Comparing density of states near the Fermi level and Fermi velocity among crystals that contain silver

Here we look at 12 crystals that contain silver. Their density of states near the Fermi level and Fermi velocity, as listed below, are results of calculations with WC, performed in FLEUR. The crystal structures used here had previously been relaxed with r2SCAN. The mean atomic mass given in the table is not a result of the calculations. It follows directly from the chemical formula.

```
crystal   structure  mean atomic mass (u)  DOS within 0.2 eV of the Fermi level (states/eV per atom)  mean Fermi velocity (×10⁵ m/s)
HfAg3    Cu3Au type                 125.5                                                      1.181                             3.3
LaAg      CsCl type                 123.4                                                      1.084                             4.5
AgMo3          P2/m                  98.9                                                      0.811                             3.8
AgW2           Fmmm                 158.5                                                      0.708                             5.1
CoAgSn2       P-3m1                 101.1                                                      0.669                             5.3
Zr2Ag        I4/mmm                  96.8                                                      0.663                             3.9
AgPtW2         Pmm2                 167.7                                                      0.525                             4.2
TiZnAg2     Heusler                  82.2                                                      0.492                             4.2
Li2InAg       F-43m                  59.1                                                      0.325                            10.3
InAg3        I4/mmm                 109.6                                                      0.296                            12.6
Ag3Sb          Pmm2                 111.3                                                      0.294                             8.8
LiInAg2     Heusler                  84.4                                                      0.281                            12.4
```

Among these crystals, the density of states near the Fermi level is highest for HfAg3 and lowest for LiInAg2, with values of 1.181 states/eV per atom and 0.281 states/eV per atom respectively. There is a general tendency for the density of states near the Fermi level to be lower where the Fermi velocity is higher.

Not every crystal fits this picture. For LaAg the Fermi velocity is 4.5 ×10⁵ m/s, which is higher than the 3.9 ×10⁵ m/s of Zr2Ag, but for Zr2Ag the density of states near the Fermi level is 0.663 states/eV per atom, and that of LaAg, 1.084 states/eV per atom, is higher. The 3 crystals that contain indium have a mean density of states near the Fermi level of 0.301 states/eV per atom, while the others have a mean of 0.714 states/eV per atom.